For 8 crystals of space group Immm, the volume per atom and density were calculated with PBEsol using VASP, and the results are collected in the following table. The mean atomic mass follows from the chemical formula alone and is not a result of the calculations.

| crystal | mean atomic mass (u) | volume per atom (Å³) | density (g/cm³) |
|---|---|---|---|
| GeSn3O8 | 46 | 11.50 | 6.7 |
| LiF | 13 | 8.00 | 2.7 |
| Br | 80 | 30.84 | 4.3 |
| LiSiI5 | 96 | 38.60 | 4.1 |
| Ba2BiSb2 | 145 | 35.80 | 6.7 |
| Mg | 24 | 22.69 | 1.8 |
| Al | 27 | 16.18 | 2.8 |
| Ni5Si2 | 50 | 11.08 | 7.5 |

LiSiI5 has the largest volume per atom in the table, 38.60 Å³, and LiF the smallest volume per atom, 8.00 Å³. Where the volume per atom is larger, the mean atomic mass is mostly higher too. Compared with Ni5Si2, Mg has the larger volume per atom (22.69 Å³ against 11.08 Å³). Even so, its mean atomic mass is lower: 24 u against 50 u.